# Computed distance to the site's neighbours and change in volume per atom for a set of point defects in crystals that contain silicon

Each of the 7 point defects in crystals that contain silicon in the table has its distance to the site's neighbours and change in volume per atom from a calculation with revPBE, run in SIESTA.

```
crystal     crystal structure                                              defect  mean distance to neighbours (Å)  change in volume (%)
Si5GeN8                   I-4                                             12.5% S                             2.21                  9.97
CoNiSi4                  R-3m                          Ru-doped, cell of 24 atoms                             2.43                  2.78
Ca3LaSi8                P-4m2                                            12.5% Al                             2.46                  0.88
Co2NiRuSi8             P4/mmm                          Ga-doped, cell of 24 atoms                             2.57                  4.24
Cr3Si                   Pm-3n                                              25% Ga                             2.58                  1.51
Si5Sn3                    R3m  8.33% Sb, +1.6% biaxial strain in the (0001) plane                             2.73                  0.27
BaIn4Si3               P4/mmm                                            8.33% Ge                             3.02                  0.62
```

Of all entries, Si5GeN8 with 12.5% S shows the largest change in volume per atom and Si5Sn3 with 8.33% Sb the smallest change in volume per atom. There is a tendency for the change in volume per atom to be smaller in crystals whose distance to the site's neighbours is larger. Ga-doped Co2NiRuSi8 and Ru-doped CoNiSi4 go against the tendency. With 2.57 Å against 2.43 Å, the distance to the site's neighbours of Ga-doped Co2NiRuSi8 is larger, while its change in volume per atom, 4.24 %, is larger than that of Ru-doped CoNiSi4, 2.78 %.